**Summary of density of states near the Fermi level and work function for sheets that contain niobium**

The table below gives the calculated density of states near the Fermi level and work function of 7 sheets that contain niobium, obtained with PBEsol in CP2K. Relaxation of the structures had been done with PBE+D3(BJ) ahead of these runs.

| crystal | form | DOS within 0.2 eV of the Fermi level (states/eV per atom) | work function (eV) |
|---|---|---|---|
| NbMoS4 | 2 layers | 0.494 | 6.122 |
| TaNbPdS6 | 2 layers | 0.164 | 5.659 |
| NbSeS | 4 layers | 0.858 | 5.757 |
| NbWSe2S2 | 2 layers | 0.408 | 5.602 |
| NbWS4 | 3 layers | 0.473 | 6.041 |
| NbWMoS6 | single layer | 0.370 | 5.896 |
| NbSe2 | 5 layers | 0.862 | 5.629 |

We see no obvious link between density of states near the Fermi level and work function in this set. Averaged over the 3 crystals that contain selenium, the density of states near the Fermi level is 0.709 states/eV per atom. For the others it is 0.375 states/eV per atom.